Table of bulk modulus and estimated Vickers hardness for crystals that contain aluminium

In the table I have put together the bulk modulus and estimated Vickers hardness of 9 crystals that contain aluminium. I calculated every value myself in MACE at the MACE-MPA-0 level.

| crystal | structure | bulk modulus (GPa) | estimated Vickers hardness (GPa) |
|---|---|---|---|
| Al3GaP2N2 | Pm | 104 | 7 |
| AlGa3P2N2 | Cmm2 | 89 | 6 |
| AlGaBP3 | P3m1 | 92 | 6 |
| Al4SbP3 | Amm2 | 84 | 6 |
| AlGaIn2AsP3 | Cm | 75 | 5 |
| AlGa5Sb3As3 | P3m1 | 54 | 4 |
| Al7BSb4As4 | Pm | 61 | 4 |
| AlGa3In2Sb6 | P31m | 47 | 3 |
| InAlSb2 | P3m1 | 44 | 3 |

There is a rough trend in the table. The crystals with a higher estimated Vickers hardness usually also have a higher bulk modulus. At the top of the range for bulk modulus is Al3GaP2N2 with 104 GPa, and at the bottom is InAlSb2 with 44 GPa.